We report the longitudinal speed of sound and shear modulus of 16 crystals that contain arsenic. Each value was calculated with r2SCAN+D3(BJ), as implemented in the unnamed plane-wave code.

\begin{tabular}{lrrr}
\hline
crystal & structure & longitudinal speed of sound (km/s) & shear modulus (GPa) \\
\hline
AsTeS2 & P1 & 2.0 & 4.64 \\
In6Sb2As3P & P31m & 3.9 & 25.05 \\
InAs & zinc blende & 4.2 & 29.05 \\
AlInSbAs & P3m1 & 4.5 & 29.95 \\
In2AsP & R3m & 4.5 & 31.60 \\
In4AsP3 & Cm & 4.7 & 33.00 \\
Al3In3SbAs3P2 & P31m & 5.0 & 35.13 \\
AlInAsP & P3m1 & 5.4 & 37.56 \\
Al3Ga2InAs6 & P31m & 5.3 & 41.96 \\
Al2AsP & R3m & 7.0 & 48.42 \\
Al4AsP3 & Cm & 7.5 & 50.09 \\
Zn2Ge2AsP3 & C2 & 5.8 & 53.18 \\
Ga4AsP3 & Cm & 6.0 & 55.95 \\
TaAs & I4\_1md & 5.3 & 111.94 \\
TiNbAsC & P4/mmm & 7.2 & 114.58 \\
Ta2AsP & Pc & 5.6 & 123.19 \\
\hline
\end{tabular}

Ta2AsP has the highest shear modulus in the table, and AsTeS2 has the lowest shear modulus. Where the shear modulus is higher, the longitudinal speed of sound is usually higher too. Ta2AsP departs from this trend. Its shear modulus is higher than that of Al4AsP3 (123.19 GPa against 50.09 GPa), yet its longitudinal speed of sound is lower (5.6 km/s against 7.5 km/s). Along the series Al4AsP3 50.09 GPa, Ga4AsP3 55.95 GPa, In4AsP3 33.00 GPa, the shear modulus changes direction as the element moves down its group.